### Data set on crystals of space group C2/m, with net spin moment per atom and band gap

optB86b-vdW calculations in VASP 6.6.1 gave the net spin moment per atom and band gap listed here for 6 crystals of space group C2/m. These calculations used structures relaxed previously with r2SCAN.

| crystal | net moment per atom (μB) | band gap (eV) |
|---|---|---|
| MnH4Cl2O2 | 0.556 | 1.654 |
| MnH4Br2O2 | 0.556 | 1.584 |
| Na2MnO3 | 0.500 | 1.291 |
| Ca2PtRhO6 | 0.103 | 0.000 |
| Na2IrO3 | 0.171 | 0.000 |
| Sr4MnPdO6 | 0.318 | 0.000 |

In most pairs of crystals, the one with the larger net spin moment per atom also had the larger band gap.